# Calculated change in volume per atom, density of states near the Fermi level and distance to the site's neighbours for point defects in crystals that contain arsenic

Here are 8 point defects in crystals that contain arsenic together with their change in volume per atom, density of states near the Fermi level and distance to the site's neighbours. These values are calculated, not measured: the method is PBEsol, and the program is CP2K.

| crystal | crystal structure | defect | change in volume (%) | DOS within 0.4 eV of the Fermi level (states/eV per atom) | mean distance to neighbours (Å) |
|---|---|---|---|---|---|
| BaFe2As2 | I4/mmm | Ca-doped, cell of 25 atoms | −2.376 | 0.9 | 3.63 |
| InAs | R-3m | 25% Sn, +0.8% biaxial strain in the (111) plane | 0.968 | 0.5 | 2.86 |
| LiCoAs | P4/nmm | 25% Ga | 1.301 | 0.6 | 2.66 |
| BaRh2As2 | I4/mmm | 10% Pt | 0.242 | 0.6 | 2.54 |
| MoAs | P6_3/mmc | 25% P | −3.060 | 0.5 | 2.45 |
| In2AsN | R3m | O-doped, −2% biaxial strain in the (0001) plane, cell of 28 atoms | 0.109 | 0.3 | 2.32 |
| Nb2AsC | P6_3/mmc | 12.5% N | −0.185 | 0.4 | 2.21 |
| In4SbAs2N | Pmm2 | 25% C | −6.950 | 0.2 | 2.20 |

- There is a clear tendency here: where the distance to the site's neighbours is larger, the density of states near the Fermi level is usually higher too.
- An exception appears with InAs with 25% Sn and BaRh2As2 with 10% Pt. Although InAs with 25% Sn has the larger distance to the site's neighbours (2.86 Å against 2.54 Å), its density of states near the Fermi level of 0.5 states/eV per atom is lower than the 0.6 states/eV per atom of BaRh2As2 with 10% Pt.
- Of all the crystals listed, Ca-doped BaFe2As2 has the highest density of states near the Fermi level, 0.9 states/eV per atom, while In4SbAs2N with 25% C has the lowest, 0.2 states/eV per atom.